# Table: distance to the site's neighbours and change in volume per atom of point defects in crystals that contain tin

The table lists distance to the site's neighbours and change in volume per atom for 15 point defects in crystals that contain tin, calculated with r2SCAN in the unnamed code.

```
crystal     crystal structure                      defect  mean distance to neighbours (Å)  change in volume (%)
ZnSnO3                    R-3                    12.5% Ta                           2.0086                   0.9
ZnSnF6                    R-3  In-doped, cell of 32 atoms                           2.0705                   0.0
Si4GeSn2C5                 Cm  Sb-doped, cell of 36 atoms                           2.1816                   2.8
BeAg2SnS4                 I-4  Ge-doped, cell of 32 atoms                           2.2456                  -1.8
Si2Ge3Sn5                 R3m                      20% Al                           2.5532                  -4.4
ZnSnSb2                 I-42d   S-doped, cell of 32 atoms                           2.5836                  -1.0
Ni3Cu3Sn2                  Pm                      25% Cd                           2.6781                  -0.5
Si3Sn2                   R-3m  Sb-doped, cell of 30 atoms                           2.7188                   0.0
CoSn2                  I4/mcm  Rh-doped, cell of 24 atoms                           2.7711                   1.2
Cu5Au3Sn8                P2/m  In-doped, cell of 32 atoms                           2.7905                  -0.3
Ge5Sn2Pb3                 R3m                      25% Bi                           2.7971                   2.9
ScAuSn           half-Heusler                     12.5% Y                           2.8702                   1.4
V3Sn                    Pm-3n  Mo-doped, cell of 32 atoms                           2.8781                   0.4
Nb3Sn                   Pm-3n  Sb-doped, cell of 32 atoms                           2.9527                  -0.2
GeSn4Te4Se                 Cm                    8.33% Li                           3.1556                  -2.2
```

The distance to the site's neighbours spans 2.0086 Å (ZnSnO3 with 12.5% Ta) to 3.1556 Å (GeSn4Te4Se with 8.33% Li). No clear link between the change in volume per atom and the distance to the site's neighbours is visible here. The mean distance to the site's neighbours is 2.2209 Å among the 3 crystals that contain zinc and 2.7161 Å among the rest.